## Crystals that contain nitrogen: mean nearest-neighbour distance, band gap and density

For 9 crystals that contain nitrogen, the mean nearest-neighbour distance, band gap and density were computed at the SCAN+rVV10 level with VASP. The table gives the results.

| crystal | structure | mean nearest-neighbour distance (Å) | band gap (eV) | density (g/cm³) |
|---|---|---|---|---|
| BN | P-6m2 | 1.44 | 4.8 | 2.35 |
| ZnCN2 | R-3m | 1.46 | 2.5 | 4.20 |
| TiN | zinc blende | 1.98 | 0.0 | 4.29 |
| AlN | rock salt | 2.01 | 5.5 | 4.18 |
| HfZnN2 | P3m1 | 2.02 | 2.6 | 9.54 |
| TiN | WC type | 2.15 | 0.0 | 5.27 |
| HfCdN2 | P3m1 | 2.17 | 1.4 | 9.86 |
| TiTa2N | P4/nmm | 2.21 | 0.0 | 12.71 |
| LaHfN2 | R-3m | 2.34 | 0.0 | 10.21 |

In most pairs of crystals, the one with the larger band gap has the lower density. HfCdN2 and TiN (zinc blende) go against this tendency. HfCdN2 has the larger band gap (1.4 eV against 0.0 eV), yet its density, 9.86 g/cm³, is higher than that of TiN (zinc blende), 4.29 g/cm³. Crystals that contain titanium (3 in the table) reach a mean band gap of 0.0 eV, compared with 2.8 eV for the rest.